# Change in volume per atom, distance to the site's neighbours and maximum gap near the Fermi level of germanium-doped crystals that contain tellurium

The table below lists the change in volume per atom, distance to the site's neighbours and maximum gap near the Fermi level of 12 germanium-doped crystals that contain tellurium, as calculated with r2SCAN in VASP.

```json
[
  {"crystal": "KPTeH2O3", "crystal structure": "Cm", "defect": "Ge-doped, cell of 32 atoms", "change in volume (%)": 2.105, "mean distance to neighbours (Å)": 1.797, "max. gap near the Fermi level (eV)": 3.09},
  {"crystal": "In3CuP2Te2", "crystal structure": "P-4m2", "defect": "Ge-doped, cell of 32 atoms", "change in volume (%)": 0.662, "mean distance to neighbours (Å)": 2.582, "max. gap near the Fermi level (eV)": 0.37},
  {"crystal": "In3AgP2Te2", "crystal structure": "P-4m2", "defect": "Ge-doped, cell of 32 atoms", "change in volume (%)": 0.463, "mean distance to neighbours (Å)": 2.596, "max. gap near the Fermi level (eV)": 0.32},
  {"crystal": "GaTlTe2", "crystal structure": "I4/mcm", "defect": "Ge-doped, cell of 32 atoms", "change in volume (%)": 0.060, "mean distance to neighbours (Å)": 2.724, "max. gap near the Fermi level (eV)": 0.28},
  {"crystal": "MgTe", "crystal structure": "wurtzite", "defect": "Ge-doped, cell of 36 atoms", "change in volume (%)": -0.457, "mean distance to neighbours (Å)": 2.736, "max. gap near the Fermi level (eV)": 1.56},
  {"crystal": "LiGaTe2", "crystal structure": "I-42d", "defect": "Ge-doped, cell of 40 atoms", "change in volume (%)": 0.770, "mean distance to neighbours (Å)": 2.746, "max. gap near the Fermi level (eV)": 0.92},
  {"crystal": "Ga2Te5", "crystal structure": "I4/m", "defect": "Ge-doped, cell of 28 atoms", "change in volume (%)": -0.105, "mean distance to neighbours (Å)": 2.748, "max. gap near the Fermi level (eV)": 0.63},
  {"crystal": "AlGaAg2Te4", "crystal structure": "I-4", "defect": "Ge-doped, cell of 32 atoms", "change in volume (%)": 0.908, "mean distance to neighbours (Å)": 2.748, "max. gap near the Fermi level (eV)": 0.39},
  {"crystal": "AlCuTe2", "crystal structure": "I-42d", "defect": "Ge-doped, cell of 32 atoms", "change in volume (%)": 0.872, "mean distance to neighbours (Å)": 2.760, "max. gap near the Fermi level (eV)": 0.82},
  {"crystal": "Mg2InAgTe4", "crystal structure": "I-42m", "defect": "Ge-doped, cell of 32 atoms", "change in volume (%)": -0.456, "mean distance to neighbours (Å)": 2.761, "max. gap near the Fermi level (eV)": 0.64},
  {"crystal": "CdTe", "crystal structure": "zinc blende", "defect": "Ge-doped, cell of 32 atoms", "change in volume (%)": 0.636, "mean distance to neighbours (Å)": 2.898, "max. gap near the Fermi level (eV)": 0.93},
  {"crystal": "Sb4Te5Se", "crystal structure": "P-1", "defect": "Ge-doped, cell of 30 atoms", "change in volume (%)": -2.206, "mean distance to neighbours (Å)": 2.996, "max. gap near the Fermi level (eV)": 0.39}
]
```

The largest maximum gap near the Fermi level in the table is found for Ge-doped KPTeH2O3 (3.09 eV), the smallest for Ge-doped GaTlTe2 (0.28 eV). In this set of crystals, the maximum gap near the Fermi level shows no clear dependence on the change in volume per atom.